Calculated bulk modulus, Debye temperature and longitudinal speed of sound of crystals of space group Pm

This table holds calculated bulk modulus, Debye temperature and longitudinal speed of sound for 8 crystals of space group Pm. The method was MACE-MPA-0, run in MACE 0.3.16.

| crystal | bulk modulus (GPa) | elastic Debye temperature (K) | longitudinal speed of sound (km/s) |
|---|---|---|---|
| Al2Ni2CuAg5 | 91.25 | 258.3 | 4.001 |
| Zr2Si3GeN8 | 112.91 | 514.1 | 6.599 |
| Ti7IrSi8 | 145.55 | 502.3 | 6.724 |
| Ni3RuSi2Ge2 | 153.60 | 431.0 | 5.746 |
| Ni2Pt2Si3Ge | 159.88 | 360.8 | 5.033 |
| Sc2Zn2AlGaO8 | 162.79 | 546.7 | 7.302 |
| Co6Ni2SiGe3 | 199.69 | 443.7 | 5.905 |
| FeCoNi2B4 | 258.96 | 657.0 | 7.491 |

In most pairs of crystals, the one with the higher Debye temperature also has the higher longitudinal speed of sound. Zr2Si3GeN8 is an exception. Its Debye temperature is higher than that of Ti7IrSi8, 514.1 K against 502.3 K. Yet its longitudinal speed of sound is lower, 6.599 km/s against 6.724 km/s. FeCoNi2B4 has the highest longitudinal speed of sound in the table, at 7.491 km/s. Al2Ni2CuAg5 has the lowest, at 4.001 km/s.